The table lists the minimum direct gaps of 8 crystals of three elements, which we calculate with vdW-DF-cx in SIESTA 5.4.2. Before these calculations, we relax the crystal structures with r2SCAN. The mean atomic mass does not come from the calculations. It follows from the formula.

\begin{tabular}{lrrr}
\hline
crystal & structure & minimum direct gap (eV) & mean atomic mass (u) \\
\hline
CuAgS & Cmcm & 0.362 & 67.83 \\
LiTaS3 & R3c & 0.980 & 56.81 \\
GeSn2N4 & P2\_1/m & 0.542 & 52.30 \\
LuVO4 & I4\_1/amd & 2.923 & 48.32 \\
Zr3SiO8 & Pmmm & 1.353 & 35.81 \\
Al5AsP4 & Imm2 & 1.375 & 33.37 \\
ZrSiO4 & P2 & 4.869 & 30.55 \\
SiGeO4 & C222\_1 & 4.458 & 27.45 \\
\hline
\end{tabular}

ZrSiO4 has the largest minimum direct gap in the table (4.869 eV), and CuAgS has the smallest minimum direct gap (0.362 eV). In most cases a higher mean atomic mass comes with a smaller minimum direct gap. A case that does not fit is the comparison of LiTaS3 (mean atomic mass 56.81 u, minimum direct gap 0.980 eV) with GeSn2N4 (mean atomic mass 52.30 u, minimum direct gap 0.542 eV), where the higher mean atomic mass is accompanied by a larger minimum direct gap. The mean minimum direct gap is 3.401 eV among the 4 crystals that contain oxygen and 0.815 eV among the others.